The following values of band gap, entropy at 298 K, linear thermal expansion coefficient at 300 K and Grüneisen parameter were obtained from PBEsol calculations in VASP 6.6.1 for 6 crystals that contain zinc.

```
crystal	structure	band gap (eV)	entropy at 298 K (J/(K·mol of atoms))	linear thermal expansion at 300 K (×10⁻⁶/K)	Grüneisen parameter at 300 K
ZnCd2S3	I-4m2	1.22	34.08	5.0	0.59
Mg2ZnTe3	I-4m2	1.75	39.78	5.5	0.53
Zn3HgS4	P-43m	1.25	32.76	6.2	0.75
ZnPt6Sn	Fm-3m	0.00	41.02	10.3	2.75
ZrZnAg2	Heusler	0.00	41.97	13.6	2.16
BaZn2Si2	I4/mmm	0.00	33.94	14.3	1.54
```

As a general tendency, the band gap is smaller where the Grüneisen parameter is larger. An exception is found in Zn3HgS4 and ZnCd2S3: although the Grüneisen parameter of Zn3HgS4 is larger (0.75 against 0.59), its band gap is larger than that of ZnCd2S3 (1.25 eV against 1.22 eV).

Measured band gaps are usually larger than those calculated with PBEsol.